Data set: band gap and electron affinity of films with (100) faces

This data set lists the band gap and electron affinity of 11 films with (100) faces. All values were calculated with PBEsol in Quantum ESPRESSO 7.5.

| crystal | crystal structure | film | band gap (eV) | electron affinity (eV) |
|---|---|---|---|---|
| GeSnO4(100) | Pmn2_1 | 9.2 Å | 0.513 | 6.18 |
| ZrO2(100) | P4_2/nmc | 9.0 Å | 3.021 | 2.12 |
| Pb2TeSe(100) | C2/m | 7.2 Å | 0.257 | 3.89 |
| HfO2(100) | P4_2/nmc | 16.0 Å | 3.740 | 1.79 |
| Rb2CdCl4(100) | I4/mmm | 7.8 Å | 3.134 | 2.90 |
| Li3Al2GaO6(100) | C2/m | 13.0 Å | 2.479 | 2.57 |
| CsSrBr3(100) | Pnma | 8.4 Å | 4.213 | 2.34 |
| KHF2(100) | I4/mcm | 11.2 Å | 6.896 | 1.42 |
| CsRbSe(100) | P4/nmm | 11.5 Å | 1.615 | 1.61 |
| Al5SbAs4(100) | I-4m2 | 8.2 Å | 0.688 | 4.32 |
| LaScO3(100) | Pnma | 5.8 Å | 3.366 | 2.02 |

- As a rule, though not without exception, a larger electron affinity is accompanied by a smaller band gap in this set.
- One counter-example is CsSrBr3(100), whose electron affinity of 2.34 eV is larger than the 1.61 eV of CsRbSe(100). Even so, its band gap is larger, at 4.213 eV compared with 1.615 eV.
- Of the crystals listed, KHF2(100) has the smallest electron affinity (1.42 eV) and GeSnO4(100) the largest (6.18 eV).